# Calculated maximum shift of a host atom, defect formation energy and outward shift of the neighbours for point defects in crystals that contain tungsten

Here are 16 point defects in crystals that contain tungsten with their maximum shift of a host atom, defect formation energy and outward shift of the neighbours, calculated with MACE-MPA-0+D3(BJ) using MACE 0.3.16.

| crystal | crystal structure | defect | max. shift of a host atom (Å) | defect formation energy (eV) | mean outward shift of neighbours (Å) |
|---|---|---|---|---|---|
| WMoTeS3 | P3m1 | S-on-Mo antisite (site 1 of 2), cell of 36 atoms | 0.246 | 5.238 | 0.1 |
| WMoSe2S2 | P3m1 | S-on-Mo antisite, cell of 24 atoms | 0.230 | 4.886 | 0.1 |
| WSe2 | P6_3/mmc | Se-on-W antisite, −1.2% biaxial strain in the (0001) plane, cell of 24 atoms | 0.217 | 4.694 | 0.1 |
| W3MoSe3S5 | P3m1 | Se-on-W antisite (site 2 of 3), cell of 36 atoms | 0.199 | 4.347 | 0.1 |
| W4Se5S3 | P3m1 | Se-on-W antisite (site 1 of 4), cell of 36 atoms | 0.185 | 4.186 | 0.1 |
| WMoSe4 | P-3m1 | Se-on-Mo antisite, cell of 36 atoms | 0.221 | 4.118 | 0.1 |
| W2SeS3 | Pmm2 | W vacancy (site 4 of 4), cell of 23 atoms | 0.162 | 3.975 | -0.1 |
| WTeS | P-6m2 | S vacancy, −1.2% biaxial strain in the (0001) plane, cell of 23 atoms | 0.090 | 3.666 | 0.0 |
| WSeS | – | W vacancy, sheet, cell of 35 atoms | 0.134 | 3.368 | -0.1 |
| W3MoSe8 | P-6m2 | Se vacancy (site 1 of 4), cell of 35 atoms | 0.055 | 3.069 | 0.1 |
| W2Mo2TeSe7 | P3m1 | W vacancy (site 2 of 2), cell of 35 atoms | 0.188 | 3.034 | -0.1 |
| WMo3Se8 | Pmm2 | Se vacancy (site 3 of 4), cell of 23 atoms | 0.038 | 2.939 | 0.0 |
| W4TeSe7 | Pm | Te-on-Se antisite (site 7 of 7), cell of 24 atoms | 0.058 | 0.832 | 0.0 |
| WMo3S8 | Pmm2 | W-on-Mo antisite (site 3 of 3), cell of 24 atoms | 0.015 | 0.110 | 0.0 |
| W2Mo2Se7S | Cm | S-on-Se antisite (site 5 of 7), cell of 24 atoms | 0.051 | -0.397 | 0.0 |
| W4SeS7 | P3m1 | S-on-Se antisite, cell of 48 atoms | 0.049 | -0.610 | 0.0 |

Looking at maximum shift of a host atom, the S-on-Mo antisite in WMoTeS3 comes out highest at 0.246 Å and the W-on-Mo antisite in WMo3S8 lowest at 0.015 Å. Where the maximum shift of a host atom is larger, the defect formation energy tends to be higher too. The W vacancy in W2Mo2TeSe7 doesn't follow this. Its maximum shift of a host atom is larger than that of the S vacancy in WTeS (0.188 Å against 0.090 Å), yet its defect formation energy, 3.034 eV, is lower than the 3.666 eV of the S vacancy in WTeS.